Change in volume per atom and distance to the site's neighbours across point defects in crystals that contain copper

This covers 7 point defects in crystals that contain copper. The change in volume per atom and distance to the site's neighbours in the table were all obtained from PBEsol calculations in the unnamed plane-wave code.

| crystal | crystal structure | defect | change in volume (%) | mean distance to neighbours (Å) |
|---|---|---|---|---|
| CuAu2Sn3 | R-3c | 25% In | 4.58 | 2.91 |
| Cu3Ag3Sn2 | Pm | Mg-doped, cell of 32 atoms | 0.45 | 2.89 |
| KCuH3 | I4/mcm | Rb-doped, cell of 40 atoms | 1.57 | 2.86 |
| K5CuSb2 | R-3m | Sn-doped, +1.2% biaxial strain in the (0001) plane, cell of 32 atoms | 0.52 | 2.49 |
| Na2Cu4S3 | C2/m | 8.33% As | 1.25 | 2.33 |
| Nb2Cu3O8 | P-1 | Mo-doped, cell of 26 atoms | -0.80 | 1.95 |
| Co3CuN | Pm-3m | C-doped, cell of 40 atoms | 0.02 | 1.84 |

Of all the crystals listed, CuAu2Sn3 with 25% In has the largest change in volume per atom and Mo-doped Nb2Cu3O8 the smallest change in volume per atom: 4.58 % and -0.80 %, respectively. There is a general tendency for the distance to the site's neighbours to be larger where the change in volume per atom is larger, with some exceptions. It doesn't hold for Na2Cu4S3 with 8.33% As and Mg-doped Cu3Ag3Sn2. With 1.25 % against 0.45 %, Na2Cu4S3 with 8.33% As has the larger change in volume per atom of the two, yet its distance to the site's neighbours (2.33 Å) is smaller than that of Mg-doped Cu3Ag3Sn2 (2.89 Å).